**Minimum direct gaps of crystals of two elements, calculated**

We calculated minimum direct gaps for 6 crystals of two elements. The runs used PBEsol in FLEUR. Results are in the table. All geometries come from a prior relaxation with PBE. Unlike the other columns, mean atomic mass is not a calculated value. It is set by the formula.

```
crystal	structure	mean atomic mass (u)	minimum direct gap (eV)
ZnF2	rutile	34.46	3.40
AlSb	wurtzite	74.37	0.89
Na2Se	P6_3/mmc	41.65	1.02
KCl	rock salt	37.27	4.90
B6P	R-3m	13.69	2.43
TiGe	zinc blende	60.25	0.21
```

In most cases, a higher mean atomic mass goes with a smaller minimum direct gap. An exception: KCl has a higher mean atomic mass than B6P (37.27 u, 13.69 u), but a larger minimum direct gap (4.90 eV, 2.43 eV). The minimum direct gap ranges from 0.21 eV for TiGe to 4.90 eV for KCl.